**Mean nearest-neighbour distance and elastic constant C13 in a set of crystals of three elements**

The following table holds calculated values. It gives the mean nearest-neighbour distance and elastic constant C13 for 7 crystals of three elements. The calculations used PBE+D3(BJ) in VASP 6.6.1.

| crystal | mean nearest-neighbour distance (Å) | C13 (GPa) |
|---|---|---|
| Be2AsI (P3m1) | 2.251 | 5 |
| ZrHfS4 (P-3m1) | 2.546 | 9 |
| BiBrO (P4/nmm) | 2.620 | 24 |
| NaInBr4 (P3m1) | 2.876 | 22 |
| CdSnBr6 (R3) | 2.668 | 5 |
| NbTeSe (P6_3mc) | 2.658 | 9 |
| Mg2PI (R3m) | 2.534 | 11 |

NaInBr4 has the largest mean nearest-neighbour distance in the table, at 2.876 Å. Be2AsI has the smallest, at 2.251 Å. In this table, the elastic constant C13 and the mean nearest-neighbour distance show no clear relation.